Distance to the site's neighbours and change in volume per atom of antimony-doped crystals

I calculated the distance to the site's neighbours and change in volume per atom of 9 antimony-doped crystals with PBEsol in VASP, and the table below lists the results.

\begin{tabular}{lrrrr}
\hline
crystal & crystal structure & defect & mean distance to neighbours (Å) & change in volume (\%) \\
\hline
MgZn4Te5 & R3m & Sb-doped, cell of 30 atoms & 2.581 & -0.25 \\
ZnAg2SnTe4 & I-4 & Sb-doped, cell of 32 atoms & 2.877 & 0.55 \\
Mg2Si & antifluorite & Sb-doped, cell of 48 atoms & 2.782 & 0.63 \\
CdHg2Te2Se & P3m1 & Sb-doped, cell of 24 atoms & 2.724 & 1.01 \\
RbZn4As3 & P4/mmm & Sb-doped, cell of 32 atoms & 2.739 & 1.54 \\
Li2GePbS4 & I-42m & Sb-doped, cell of 32 atoms & 2.463 & 2.19 \\
BaSrTiSnO6 & I-4 & Sb-doped, cell of 40 atoms & 2.049 & 2.36 \\
SiGe5N8 & I-4 & Sb-doped, cell of 28 atoms & 2.081 & 3.53 \\
NaPN2 & I-42d & Sb-doped, cell of 32 atoms & 1.961 & 5.11 \\
\hline
\end{tabular}

- Of all entries, Sb-doped NaPN2 comes out with the largest change in volume per atom (5.11 %), while Sb-doped MgZn4Te5 has the smallest (-0.25 %).
- Where the distance to the site's neighbours is larger, the change in volume per atom tends to be smaller, with some exceptions.
- An exception I find is Sb-doped Mg2Si, whose distance to the site's neighbours (2.782 Å) is larger than that of Sb-doped MgZn4Te5 (2.581 Å) while its change in volume per atom (0.63 %) is larger than that of Sb-doped MgZn4Te5 (-0.25 %).
- I get a mean change in volume per atom of 0.44 % for the 3 crystals that contain tellurium and 2.56 % for the remaining ones.